This table collects PBE results for the densities of states near the Fermi level of 15 crystals of space group Pm-3m that contain nitrogen. I performed the calculations with FLEUR MaX-R8.1. The geometries come from an earlier relaxation with PBEsol, not from the method used for the properties. Note on the mass column: these values follow from the formulas and were not computed.

```
crystal,mean atomic mass (u),DOS within 0.2 eV of the Fermi level (states/eV per atom)
PdCu3N,62.21,0.09
Sc3NbN4,35.48,0.20
Ti4C3N,30.19,0.22
Hf4CN3,96.00,0.27
HfIn3N4,72.37,0.27
Ti3InN4,39.31,0.46
TiNb3N4,47.83,0.47
Zn3GaN,55.97,0.48
V4C3N,31.73,0.59
ZnNi3N,51.09,0.63
CdNi3N,60.50,0.64
Ca3TlN,67.72,0.66
Ru4N,83.66,1.08
Fe4N,47.48,1.22
Co4N,49.95,1.30
```

Sorting the crystals by mean atomic mass reveals no clear pattern in the density of states near the Fermi level.